## Table of elastic constant C44, longitudinal speed of sound and Fermi velocity for crystals of the Cu3Au type that contain rhodium

The table lists the elastic constant C44, longitudinal speed of sound and Fermi velocity of 8 crystals of the Cu3Au type that contain rhodium. All values were calculated with PBEsol in VASP.

```
crystal  C44 (GPa)  longitudinal speed of sound (km/s)  mean Fermi velocity (×10⁵ m/s)
VRh3        219.82                                6.83                            4.85
NbRh3       202.69                                6.56                            5.36
Co3Rh       159.57                                6.08                            3.02
TaRh3       210.04                                6.05                            5.38
ZrRh3       162.72                                6.02                            4.36
HfRh3       170.80                                5.51                            4.35
AuRh3       126.88                                5.15                            2.84
ThRh3        96.59                                4.83                            4.57
```

Crystals with a higher elastic constant C44 mostly have a higher longitudinal speed of sound as well. There are exceptions. HfRh3 is an exception. Its elastic constant C44 is higher than that of Co3Rh (170.80 GPa against 159.57 GPa). Yet its longitudinal speed of sound is lower: 5.51 km/s against 6.08 km/s. Going down the group for one element, the longitudinal speed of sound falls without a break: VRh3 6.83 km/s, NbRh3 6.56 km/s, TaRh3 6.05 km/s.